### Formation energy and transverse speed of sound of crystals of three elements

The table below lists the formation energy and transverse speed of sound of 14 crystals of three elements, all calculated with PET-OMat-S in UPET.

| crystal | formation energy (eV/atom) | transverse speed of sound (km/s) |
|---|---|---|
| Al4InN5 (R-3m) | -0.8726 | 5.4 |
| GdInN2 (R-3m) | -0.7119 | 2.7 |
| Cd5SeS4 (Cm) | -0.6399 | 1.9 |
| Cd3SeS2 (P3m1) | -0.6329 | 1.9 |
| Al4CoNi3 (Im-3m) | -0.6304 | 3.4 |
| TiAl4Ni (Amm2) | -0.3817 | 4.1 |
| TiAl6W (C2/m) | -0.2877 | 4.1 |
| NiReP (Pnma) | -0.2633 | 2.9 |
| InNiSn (half-Heusler) | -0.1951 | 2.1 |
| LaNiCu4 (Cmmm) | -0.1949 | 2.1 |
| Nb2Cr2C3 (I4/mmm) | -0.0933 | 4.0 |
| Fe5SnB2 (I4/mcm) | -0.0886 | 3.1 |
| FeCo2Ni (Pmm2) | -0.0121 | 3.0 |
| TaSiC2 (P-4m2) | 0.1503 | 2.7 |

A mean transverse speed of sound of 4.2 km/s applies to the 4 crystals that contain aluminium, against 2.6 km/s for all other entries. No clear pattern connects transverse speed of sound with formation energy across the table.